For 12 crystals that contain arsenic, the density and volume per atom were calculated with PBE in VASP 6.6.1 and are given in the table. The mean atomic mass column is derived from the formula, not from the calculations.

| crystal | density (g/cm³) | volume per atom (Å³) | mean atomic mass (u) |
|---|---|---|---|
| Mg2As (I4/mmm) | 3.0 | 23.08 | 41.18 |
| Sn3As (P6/mmm) | 5.3 | 33.82 | 107.76 |
| Ga2AsP (P4/nmm) | 5.1 | 20.01 | 61.34 |
| HfGa2As2 (P6mm) | 7.7 | 20.23 | 93.56 |
| GaB3As4 (P3m1) | 5.2 | 16.09 | 50.23 |
| SbAs3 (I4/mmm) | 6.6 | 21.93 | 86.63 |
| Ga7As (P-6m2) | 6.0 | 19.42 | 70.37 |
| Si2As (F-43m) | 3.9 | 18.50 | 43.70 |
| As2Te (I4_1/amd) | 6.2 | 24.62 | 92.48 |
| AsTe2 (R-3m) | 6.3 | 29.19 | 110.04 |
| B3As2 (P6/mmm) | 3.6 | 16.91 | 36.45 |
| K3OsAs (P4mm) | 2.5 | 51.68 | 76.49 |

Most crystals with a larger volume per atom also show a higher mean atomic mass. An exception appears when Mg2As is compared with Ga7As. With a volume per atom of 23.08 Å³ against 19.42 Å³, Mg2As has the larger volume per atom, while its mean atomic mass (41.18 u) is lower than that of Ga7As (70.37 u). Although Ga2AsP and HfGa2As2 are close in volume per atom (20.01 Å³ against 20.23 Å³), their mean atomic masses are 61.34 u and 93.56 u. The volumes given by PBE are usually slightly too large. It follows that the densities are slightly too low.